I used GPAW with GLLB-SC to calculate the band gaps of the 16 crystals of two elements in this table. The geometries come from an earlier relaxation with r2SCAN. Unlike the other columns, the mean atomic mass follows directly from the formula.

| crystal | mean atomic mass (u) | band gap (eV) |
|---|---|---|
| Si3Ge (P-4m2) | 39.22 | 0.66 |
| TaN (I4_1md) | 97.48 | 1.02 |
| ZnTe (P6_3mc) | 96.49 | 1.97 |
| WO3 (P4/nmm) | 57.96 | 2.13 |
| In2Se3 (I4_1md) | 93.31 | 2.65 |
| CdCl2 (rutile) | 61.10 | 4.47 |
| Rb2Se (antifluorite) | 83.30 | 5.02 |
| HfO2 (P4_2/mnm) | 70.16 | 6.99 |
| AlN (rock salt) | 20.49 | 7.78 |
| MgO (rock salt) | 20.15 | 8.40 |
| BaCl2 (Pnma) | 69.41 | 8.79 |
| Al2O3 (R-3c) | 20.39 | 9.77 |
| SiO2 (C222_1) | 20.03 | 10.09 |
| SrF2 (P-62m) | 41.87 | 12.46 |
| NaF (rock salt) | 20.99 | 12.52 |
| BeF2 (P3_121) | 15.67 | 14.74 |

I get the largest band gap for BeF2, at 14.74 eV, and the smallest band gap for Si3Ge, at 0.66 eV. Sorting by band gap roughly reverses the order by mean atomic mass, since larger band gaps tend to come with lower mean atomic masses.

Rb2Se and Si3Ge go against this. Rb2Se has the larger band gap of the two, 5.02 eV compared with 0.66 eV, but its mean atomic mass, 83.30 u, is higher than the 39.22 u of Si3Ge. SrF2 and MgO also go against the trend: SrF2 has the larger band gap (12.46 eV against 8.40 eV), yet its mean atomic mass is higher, 41.87 u against 20.15 u for MgO. I split the table: the 3 crystals that contain fluorine average 13.24 eV in band gap, the remaining ones 5.36 eV.